This update covers 16 films that contain zirconium, with the mean nearest-neighbour distance and surface energy of each calculated with SevenNet-0 in SevenNet 0.13.0.

```
crystal,crystal structure,film,mean nearest-neighbour distance (Å),surface energy (J/m²)
ZrHf2CN(11-20),R3m,4.9 Å,2.120,2.147
ZrRuP(001),Pnma,14.6 Å,2.497,1.625
Zr2CO(10-10),R-3m,4.7 Å,2.134,1.912
ZrN(110),rock salt,6.4 Å,2.156,2.002
ZrTiSi2(100),Pmn2_1,3.7 Å,2.566,1.829
ZrTiO4(001),P2_1,5.1 Å,1.944,1.910
Zr3CN2(10-10),P-3m1,5.6 Å,2.121,2.228
ZrGe(100),Pnma,3.5 Å,2.694,1.794
ZrTiSi4(110),F222,8.6 Å,2.567,1.778
ZrNbC2(11-20),R-3m,9.6 Å,2.185,2.827
Zr3AlIn2(110),P4/mmm,8.7 Å,2.987,1.388
ZrGa3(100),I4/mmm,7.7 Å,2.781,1.194
Zr4Hf2C3N3(100),C2/m,14.7 Å,2.237,2.630
Zr3NbC4(11-20),R-3m,6.6 Å,2.188,2.921
ZrTa2C3(010),Immm,6.8 Å,2.220,1.692
ZrMoP(10-10),P-62m,11.9 Å,2.556,1.844
```

Where the surface energy is higher, the mean nearest-neighbour distance is usually smaller. Zr3NbC4(11-20) and ZrTiO4(001) go against this. The surface energy of Zr3NbC4(11-20) is higher (2.921 J/m² versus 1.910 J/m²), but its mean nearest-neighbour distance, 2.188 Å, is larger than the 1.944 Å of ZrTiO4(001).